Crystals that contain oxygen compared by effective electron mass, band gap and volume per atom

We calculated the effective electron mass, band gap and volume per atom for 14 crystals that contain oxygen with r2SCAN in VASP, and the results are listed below.

```
crystal     structure  electron mass (mₑ)  band gap (eV)  volume per atom (Å³)
MgSnO3            R32                 0.3           3.07                11.212
InAg7O4          R-3m                 0.3           0.62                18.223
Hf3SnO8         Pm-3m                 0.3           1.16                10.717
HfSiGe2O8        C2/m                 0.4           3.13                 9.639
BaSrCu4O4       I-4m2                 0.4           1.97                15.627
LuBO3            R-3c                 0.5           5.72                11.339
LaY2AlO6       Pmn2_1                 0.5           4.31                13.918
Sc2AlGaO6       P-6m2                 0.6           3.79                10.742
SiCO4            P321                 0.6           6.46                11.289
HfSi3O8          P2/m                 0.8           2.35                 8.891
LaTaO4          P-4m2                 0.8           2.42                12.539
GaCuSiO4         C2/m                 1.2           0.30                10.185
InGe3H3O6         R3m                 1.3           2.49                14.267
HfAlGaMoO8         Cm                 2.0           1.96                12.236
```

The volume per atom does not follow the effective electron mass in any clear way for these crystals. If you take only the 4 crystals that contain silicon, their volume per atom averages 10.001 Å³, compared with 13.082 Å³ for the rest. The volume per atom runs from 8.891 Å³ for HfSi3O8 up to 18.223 Å³ for InAg7O4.